Here we look at 10 crystals that contain zinc. Their volume per atom and formation energy were calculated with rev-vdW-DF2, using VASP 6.6.1, and are given in the table.

| crystal | volume per atom (Å³) | formation energy (eV/atom) |
|---|---|---|
| ZnGa2S4 (I-42m) | 20.660 | -0.838 |
| Y2ZnS4 (spinel) | 23.419 | -1.832 |
| Zn7GeO8 (Cm) | 10.780 | -1.400 |
| ZnGe2O3 (P4/nmm) | 14.823 | -1.174 |
| ZnSnN2 (R3m) | 13.843 | 0.030 |
| ZnCd2Se3 (I4/mmm) | 21.928 | -0.441 |
| ZnCuSn2O4 (P4mm) | 16.641 | -1.111 |
| ZnPtO2 (P4/nmm) | 12.375 | -0.638 |
| ZnBi2Te4 (R-3m) | 31.468 | -0.209 |
| ZnGeSn2O4 (P4mm) | 16.835 | -1.286 |

The volume per atom ranges from 10.780 Å³ for Zn7GeO8 up to 31.468 Å³ for ZnBi2Te4. We looked for a link between the formation energy and the volume per atom, but in this table there is no clear one.